**A look at the formation energy and mean nearest-neighbour distance of crystals that contain hafnium**

I ran PBE calculations in CP2K 2026.2 for 14 crystals that contain hafnium, and the table collects the resulting formation energy and mean nearest-neighbour distance. The mean atomic mass is not a result of the calculations. I read it off the formula.

\begin{tabular}{lrrr}
\hline
crystal & formation energy (eV/atom) & mean nearest-neighbour distance (Å) & mean atomic mass (u) \\
\hline
HfGe5N8 (I-4) & -0.17 & 1.883 & 46.69 \\
Hf3SnO8 (P3m1) & -2.81 & 1.931 & 65.18 \\
Hf3TiO8 (Immm) & -3.43 & 2.025 & 59.28 \\
Hf3WO8 (P1) & -3.05 & 2.058 & 70.61 \\
HfSnO4 (P2\_1/c) & -2.49 & 2.087 & 60.20 \\
HfPbO3 (P4mm) & -2.62 & 2.158 & 86.74 \\
HfC (P6\_3/mmc) & -0.81 & 2.204 & 95.25 \\
KHf2BiO6 (Fm-3m) & -2.56 & 2.226 & 70.11 \\
BaSrHf2O6 (I-42m) & -3.42 & 2.227 & 67.79 \\
ZrHfNbNiSi4 (Pm) & -0.56 & 2.486 & 66.71 \\
Hf5As4C (R-3m) & -0.91 & 2.598 & 120.41 \\
Hf4AlNi4Sn (P4/m) & -0.63 & 2.613 & 109.44 \\
HfTiSi2 (Cmmm) & -0.48 & 2.637 & 70.63 \\
ZrHfSe4 (P4/mmm) & -1.02 & 2.842 & 97.60 \\
\hline
\end{tabular}

The largest mean nearest-neighbour distance in the table belongs to ZrHfSe4, at 2.842 Å, and the smallest to HfGe5N8, at 1.883 Å. The mean nearest-neighbour distance and the mean atomic mass largely move in step: the larger the one, the higher the other, as a rule.

ZrHfNbNiSi4 and HfPbO3 break the pattern. With 2.486 Å, ZrHfNbNiSi4 has the larger mean nearest-neighbour distance (against 2.158 Å for HfPbO3), while its mean atomic mass of 66.71 u is lower than the 86.74 u of HfPbO3. With a mean nearest-neighbour distance of 2.613 Å for Hf4AlNi4Sn and 2.637 Å for HfTiSi2, the two are nearly alike in that respect. Their mean atomic masses, 109.44 u and 70.63 u, are not.